Computed band gaps, crystals that contain sulfur

For 15 crystals that contain sulfur, the band gaps below were calculated with evGW@r2SCAN in VASP. Structures: relaxed with HSE06 before the calculations reported here. The mean atomic mass is not a calculated result. It follows from the formula.

```
crystal,structure,band gap (eV),mean atomic mass (u)
GaAuS2,I-42d,0.9,82.7
CdAg2SnS4,Pmn2_1,1.3,71.9
CdAg2GeS4,Pmn2_1,1.8,66.1
Cd4SeS3,Cm,2.1,78.1
CaAg2S2,P-3m1,2.1,64.0
Cu4Se3C4SN4,R3m,3.5,39.2
Cu4SeC4S3N4,R3m,3.6,33.3
GeS2,P4_12_12,3.8,45.6
ZnS,P6_3mc,3.9,48.7
ZnS,zinc blende,4.0,48.7
SnS2,I-42d,4.0,60.9
ZnS,wurtzite,4.0,48.7
Mg3ZnSe2S2,Cmm2,4.5,45.0
MgS,rock salt,5.0,28.2
LiGaS2,I-42d,5.4,35.2
```

The band gap ranges from 0.9 eV for GaAuS2 to 5.4 eV for LiGaS2. Where the band gap is larger, the mean atomic mass tends to be lower. The tendency does not hold for SnS2 against Cu4Se3C4SN4. With a band gap of 4.0 eV against 3.5 eV, SnS2 still has a mean atomic mass of 60.9 u, which is higher than the 39.2 u of Cu4Se3C4SN4. For the 3 crystals that contain cadmium, the mean band gap is 1.7 eV. For the rest it is 3.7 eV. These results say nothing about whether each crystal can be made. Some exist only on paper.